I ran 9 crystals of space group P-4m2 through the unnamed plane-wave code at the PBE0 level. The table gives their minimum direct gaps. I didn't relax the structures with the method used here. They had been relaxed with PBE beforehand. I didn't calculate the mean atomic mass. It's taken from the formula of each crystal.

```
crystal  minimum direct gap (eV)  mean atomic mass (u)
ZrHfO4                     6.746                    56
ScTaO4                     5.116                    48
YTaO4                      5.011                    56
HfTiO4                     4.668                    48
Mg2SeS                     4.404                    40
Zn2SeS                     3.267                    60
HfGeO4                     3.187                    53
Zr3HfS8                    2.336                    59
HfTi3S8                    1.549                    48
```

The minimum direct gap ranges from 1.549 eV for HfTi3S8 to 6.746 eV for ZrHfO4. There is no clear trend between mean atomic mass and minimum direct gap in these crystals. Group the crystals by whether they contain sulfur. The 4 that do have a mean minimum direct gap of 2.889 eV. The others come to 4.946 eV.